I calculated the mean nearest-neighbour distance, density and formation energy of 13 crystals of four elements with SevenNet-0, using SevenNet, and collected the results in the following table.

```
crystal      structure  mean nearest-neighbour distance (Å)  density (g/cm³)  formation energy (eV/atom)
LiInPCl          P-6m2                               2.4421            2.822                      −0.508
Ti3Co2PdGe3       Amm2                               2.4741            7.488                      −0.678
VTl2CS           P-6m2                               2.4632            8.336                       0.332
BaSrIn2O5           Cm                               2.2154            5.806                      −2.111
AlGa3InP5         Imm2                               2.4047            3.846                      −0.420
ScAl2BiO6           R3                               1.9685            6.298                      −2.663
ZnCdTeSe          Ima2                               2.6095            5.378                      −0.560
Ca2LiRuO6         I4/m                               2.0187            4.150                      −1.903
ZrTi2MoSi8        C222                               2.5567            4.798                      −0.578
Sr4TiSnO8         C2/m                               2.1349            5.212                      −2.756
LaYTa2O8            Cm                               2.0015            6.104                      −3.210
LaLuSi2O7           C2                               1.7604            5.328                      −3.281
AlGa3Cd2S8          C2                               2.3316            3.607                      −0.765
```

I found that a larger mean nearest-neighbour distance usually went together with a higher formation energy. An exception to this was Ti3Co2PdGe3: its mean nearest-neighbour distance (2.4741 Å) was larger than that of AlGa3InP5 (2.4047 Å), but its formation energy (−0.678 eV/atom) was lower than that of AlGa3InP5 (−0.420 eV/atom). At the top end, the mean nearest-neighbour distance of ZnCdTeSe was 2.6095 Å. At the bottom end was LaLuSi2O7, with a mean nearest-neighbour distance of 1.7604 Å.